**The electron affinity and maximum atomic spin moment of films that contain oxygen**

My calculations with HSE06 in the unnamed code gave the electron affinity and maximum atomic spin moment of the 7 films that contain oxygen shown in the table.

| crystal | crystal structure | film | electron affinity (eV) | max. spin moment of an atom (μB) |
|---|---|---|---|---|
| CoAs2O6(11-20) | P-31m | 9.6 Å | 4.83 | 2.7 |
| NiMoO4(110) | Cmcm | 9.4 Å | 3.30 | 1.8 |
| BaY2NiO5(100) | Immm | 7.5 Å | 1.40 | 1.7 |
| CuWO4(010) | P2/c | 11.0 Å | 6.33 | 0.8 |
| MgVO3(010) | Cmcm | 15.2 Å | 3.07 | 0.8 |
| Ba2CuP2O8(001) | C2/m | 19.8 Å | 3.08 | 0.8 |
| Nb2Cu3O8(001) | P-1 | 11.5 Å | 5.66 | 0.8 |

The electron affinity ranges from 1.40 eV for BaY2NiO5(100) to 6.33 eV for CuWO4(010). Comparing the maximum atomic spin moment with the electron affinity, I did not see a consistent pattern in these crystals.